Calculated distance to the site's neighbours, density of states near the Fermi level and change in volume per atom of chlorine-doped crystals

What follows is a table of 13 chlorine-doped crystals with their distance to the site's neighbours, density of states near the Fermi level and change in volume per atom, each value calculated with PBEsol in the unnamed plane-wave code.

| crystal | crystal structure | defect | mean distance to neighbours (Å) | DOS within 0.4 eV of the Fermi level (states/eV per atom) | change in volume (%) |
|---|---|---|---|---|---|
| Nb2Cr2CN | P4mm | Cl-doped, cell of 24 atoms | 2.3528 | 0.531 | 3.977 |
| TiTa3C4 | Pm-3m | Cl-doped, cell of 32 atoms | 2.4593 | 0.302 | 3.515 |
| LaCuO3 | R-3c | Cl-doped, cell of 40 atoms | 2.1552 | 0.284 | 3.354 |
| BaRuO3 | P6_3/mmc | Cl-doped, cell of 30 atoms | 2.3651 | 0.665 | 3.087 |
| ZrHf7CN7 | Cm | Cl-doped, cell of 32 atoms | 2.4549 | 0.251 | 2.823 |
| Zr2CN | R-3m | Cl-doped, cell of 32 atoms | 2.5063 | 0.276 | 2.130 |
| TiC | rock salt | Cl-doped, cell of 54 atoms | 2.3347 | 0.201 | 1.817 |
| HfN | rock salt | Cl-doped, cell of 54 atoms | 2.4778 | 0.319 | 1.755 |
| Zr2CS | P6_3/mmc | Cl-doped, cell of 32 atoms | 2.7105 | 0.247 | 0.282 |
| In3SbTe2 | Immm | Cl-doped, cell of 30 atoms | 3.1206 | 0.332 | 0.022 |
| Cu3AsSe4 | I-42m | Cl-doped, cell of 32 atoms | 2.5100 | 0.406 | -0.060 |
| ZrTe | WC type | Cl-doped, cell of 36 atoms | 2.8267 | 0.376 | -1.054 |
| CdCu2SnTe2Se2 | Fmm2 | Cl-doped, cell of 32 atoms | 2.6363 | 0.310 | -1.399 |

Cl-doped Nb2Cr2CN comes out with the largest change in volume per atom in the table (3.977 %), and Cl-doped CdCu2SnTe2Se2 with the smallest change in volume per atom (-1.399 %). The distance to the site's neighbours tends to move opposite to the change in volume per atom, in the sense that crystals whose change in volume per atom is larger mostly have a smaller distance to the site's neighbours. Cl-doped TiTa3C4 and Cl-doped TiC go against the trend. With a change in volume per atom of 3.515 %, Cl-doped TiTa3C4 lies above Cl-doped TiC at 1.817 %, while its distance to the site's neighbours is larger, at 2.4593 Å against 2.3347 Å.